Point defects in crystals that contain oxygen: gap between filled and empty levels and maximum atomic spin moment

The 7 point defects in crystals that contain oxygen in the table below are compared by their gap between filled and empty levels and maximum atomic spin moment. Every entry is a calculated value, obtained with PBE+D3(BJ) as implemented in Quantum ESPRESSO 7.5.

| crystal | crystal structure | defect | gap between filled and empty levels (eV) | max. spin moment of an atom (μB) |
|---|---|---|---|---|
| MgAl2SiO6 | P-3m1 | Au-doped, cell of 40 atoms | 0.000 | 0.5 |
| Mg3H4O5 | P-3m1 | H vacancy (site 1 of 2), cell of 47 atoms | 0.044 | 0.6 |
| SeO2 | Pmc2_1 | P-doped, cell of 24 atoms | 0.566 | 0.3 |
| AlInO3 | R3m | 8.33% N | 0.114 | 0.4 |
| ZnSn2O3 | P2_1/m | Ga-doped, cell of 24 atoms | 0.210 | 0.1 |
| HgO | P3_221 | N-doped, −0.75% biaxial strain in the (0001) plane, cell of 24 atoms | 0.494 | 0.6 |
| Hg2SiO4 | Fddd | Ga-doped, cell of 28 atoms | 0.000 | 0.1 |

No consistent connection between gap between filled and empty levels and maximum atomic spin moment can be read from these values.